### Calculated work function and density of states near the Fermi level of films that contain tellurium

The calculations covered 14 films that contain tellurium. They were done in SIESTA with LDA. The table records the work function and density of states near the Fermi level for each. The geometries came from an earlier relaxation with PBEsol.

```
crystal             crystal structure                     film  work function (eV)  DOS within 0.2 eV of the Fermi level (states/eV per atom)
Pd3PtTe2Se2(10-10)                  –   7 Å, Se at the surface                5.43                                                      0.661
TiZnTe4(100)                     P2/m                   11.8 Å                5.25                                                      0.529
PdPtTe2(11-20)                    R3m                    8.0 Å                5.09                                                      0.701
Fe3Te4Se2(010)                      –   9 Å, Se at the surface                5.05                                                      0.879
Ag2SnTe3(100)                    Imm2                    6.8 Å                5.02                                                      0.372
Pd3PtTe4(10-10)                     –   7 Å, Te at the surface                4.85                                                      0.484
FeTe2(010)                          –   9 Å, Te at the surface                4.83                                                      1.028
PdTe(11-20)                         –  10 Å, Pd at the surface                4.81                                                      0.581
AuGe2SbTe5(11-20)                P3m1                    8.5 Å                4.79                                                      0.374
CrTe(10-10)                 NiAs type                    3.5 Å                4.70                                                      0.355
Fe2Pd3Te5(11-20)                    –  10 Å, Fe at the surface                4.62                                                      0.818
NiTe(10-10)                 NiAs type                    3.4 Å                4.49                                                      0.677
CrFeTe2(11-20)                  P-3m1                    4.0 Å                4.37                                                      1.485
Nb5Te4(001)                      I4/m                    5.5 Å                4.09                                                      0.763
```

Knowing the density of states near the Fermi level did not help to predict the work function here. The two were not clearly related.